This table collects calculated gap between filled and empty levels and maximum atomic spin moment for 9 point defects in crystals that contain oxygen. The calculations were carried out in SIESTA 5.4.2 with PBE+U. The geometries come from an earlier relaxation with r2SCAN.

```
crystal,crystal structure,defect,gap between filled and empty levels (eV),max. spin moment of an atom (μB)
MnAgPO4,P-1,"Si-doped, cell of 28 atoms",0.000,4.61
ZrCrO3,Pnma,8.33% N,0.000,3.62
Zr2HfTiO8,I-42m,"Zr vacancy, cell of 23 atoms",0.048,0.70
ZrHfTi2O8,Cm,"Al-doped, cell of 36 atoms",0.083,0.23
TiO2,P3_121,"F-doped, cell of 27 atoms",0.267,0.37
AlCuO2,R-3m,"Mn-doped, cell of 28 atoms",0.364,4.20
LiVMnO4,Cmcm,4.17% N,0.621,4.61
HfVO4,P2_1,"Li interstitial, cell of 25 atoms",0.643,1.67
MgZnO2,Pm,"Cu-doped, cell of 24 atoms",1.178,0.70
```

If the table is split into the 3 crystals that contain titanium and the remainder, the mean maximum atomic spin moment is 0.43 μB for the first group and 3.24 μB for the second. I could not find a clear connection between the gap between filled and empty levels and the maximum atomic spin moment in these results.